Crystals of space group C2 that contain oxygen, computed band gaps

For 17 crystals of space group C2 that contain oxygen, the band gaps were calculated with mBJ using VASP 6.6.1. The results are collected in the following table. The geometries were not relaxed in these calculations but taken from an earlier relaxation with PBEsol. Unlike the other columns, the mean atomic mass is not obtained from the calculations but from the composition.

```
crystal         band gap (eV)  mean atomic mass (u)
Pb2CO6                    1.0                 58.04
AlInCu2W4O16              0.7                 52.51
V2AuSbO7                  1.8                 48.42
Hf3Si2Ge2SnO16            4.9                 46.32
Mg2Zn3HgO6                2.1                 45.11
HfSi2Ge2Sn3O16            3.8                 41.33
NaLiTaNbO6                4.8                 39.98
Zr2GeO6                   5.5                 39.01
Li2TaNbO6                 4.8                 38.37
HfZnSi2O7                 6.3                 37.46
SiGe2SnO8                 5.1                 35.00
ZrSiGe2O8                 6.6                 32.71
Ti2GeO6                   4.7                 29.37
Si3SnO8                   5.7                 27.58
SiGeO4                    6.4                 27.45
Ti2CO6                    4.1                 22.64
ScAlSi2O7                 6.1                 21.83
```

- There is a general tendency for the mean atomic mass to be lower in crystals whose band gap is larger.
- The tendency does not hold for Zr2GeO6 and Ti2CO6. Although the band gap of Zr2GeO6 is larger (5.5 eV, compared with 4.1 eV), its mean atomic mass of 39.01 u is higher than the 22.64 u of Ti2CO6.
- For the 8 entries that contain silicon, the band gap averages 5.6 eV. The remaining entries average 3.3 eV.
- ZrSiGe2O8 shows the largest band gap, 6.6 eV, whereas AlInCu2W4O16 shows the smallest, 0.7 eV.

It should be recorded that these results do not show which of the crystals can actually be prepared. Some are known only from calculation.